## Outward shift of the neighbours, defect formation energy and maximum shift of a host atom across zinc vacancies

The table below lists outward shift of the neighbours, defect formation energy and maximum shift of a host atom for 7 zinc vacancies. All values are calculated, using PET-OMat-S in UPET 0.3.1.

```
crystal    crystal structure                                                                 defect  mean outward shift of neighbours (Å)  defect formation energy (eV)  max. shift of a host atom (Å)
MgZn4CdO6               P3m1                             Zn vacancy (site 1 of 4), cell of 35 atoms                                  0.38                          5.06                            0.4
Zn4SeS3                 Amm2                    Zn vacancy (next to 2 S and 2 Se), cell of 47 atoms                                 −0.16                          3.05                            0.3
MgZnO2                Pmn2_1  Zn vacancy, +0.8% biaxial strain in the (001) plane, cell of 31 atoms                                  0.21                          5.67                            0.2
ZnSe                     R3m                             Zn vacancy (site 2 of 4), cell of 31 atoms                                 −0.06                          1.55                            0.1
HfZn2            cubic Laves                                           Zn vacancy, cell of 23 atoms                                 −0.09                          1.36                            0.1
Mg3ZnSe4                R-3m                                           Zn vacancy, cell of 31 atoms                                  0.04                          2.25                            0.0
ZnS              zinc blende                                           Zn vacancy, cell of 31 atoms                                 −0.03                          4.20                            0.0
```

If you sort by outward shift of the neighbours, the defect formation energy mostly rises along with it. A larger outward shift of the neighbours tends to mean a higher defect formation energy. The trend breaks for the Zn vacancy in ZnSe and the Zn vacancy in Zn4SeS3. Their outward shifts of the neighbours are −0.06 Å and −0.16 Å, their defect formation energies 1.55 eV and 3.05 eV. So the Zn vacancy in ZnSe has the larger outward shift of the neighbours but a lower defect formation energy. The defects are neutral. Their energies are for atoms exchanged with the pure elements.